### Reading a table of films that contain titanium: work function and density of states near the Fermi level

The work function and density of states near the Fermi level of 7 films that contain titanium appear in the table that follows. They come from calculations with PBE, carried out in VASP. Before these calculations were made, each structure was relaxed using PBEsol.

```
crystal	crystal structure	film	work function (eV)	DOS within 0.2 eV of the Fermi level (states/eV per atom)
TiS(11-20)	WC type	8.1 Å	3.580	0.92
TiCoNiSi2(100)	I-4m2	7.1 Å	4.435	0.86
Ti2N(001)	rutile	4.5 Å	3.454	1.08
TiSi(100)	Cmmm	7.2 Å	3.886	0.69
ZrTiSi2Ge2(100)	C2	6.6 Å	4.058	0.58
ZrTiSi2(010)	P2_1/m	5.5 Å	3.872	0.54
TiCoSi(010)	Pnma	7.3 Å	4.492	0.94
```

The highest density of states near the Fermi level in the table belongs to Ti2N(001), at 1.08 states/eV per atom, and the lowest to ZrTiSi2(010), at 0.54 states/eV per atom. Knowing the density of states near the Fermi level of a crystal in this table tells us little about its work function.